The following table gives the volume per atom, density and bulk modulus for 7 crystals that contain germanium. These values come from PBEsol calculations carried out in GPAW 26.7.0. Mean atomic masses are obtained from the formula and are not results of the calculations.

```
crystal      structure  mean atomic mass (u)  volume per atom (Å³)  density (g/cm³)  bulk modulus (GPa)
Ru4Si3Ge            R3                    70                 13.23            8.807              220.61
Si9Ge              I-4                    33                 20.38            2.652               91.37
Ru3Ge       Cu3Au type                    94                 13.61           11.462              274.59
CoGe         NiAs type                    66                 13.27            8.230              177.83
NbCoGe    half-Heusler                    75                 14.98            8.291              198.94
ZnGeAs2          I-42d                    72                 22.44            5.326               69.25
Si3GeSn2          P3m1                    66                 25.05            4.357               58.06
```

A higher bulk modulus is, in most cases, accompanied by a higher density. Compared with ZnGeAs2, Si9Ge has a higher bulk modulus (91.37 GPa against 69.25 GPa) but a lower density (2.652 g/cm³ against 5.326 g/cm³), contrary to the trend. The highest bulk modulus in the set belongs to Ru3Ge, at 274.59 GPa, while Si3GeSn2 has the lowest bulk modulus, at 58.06 GPa.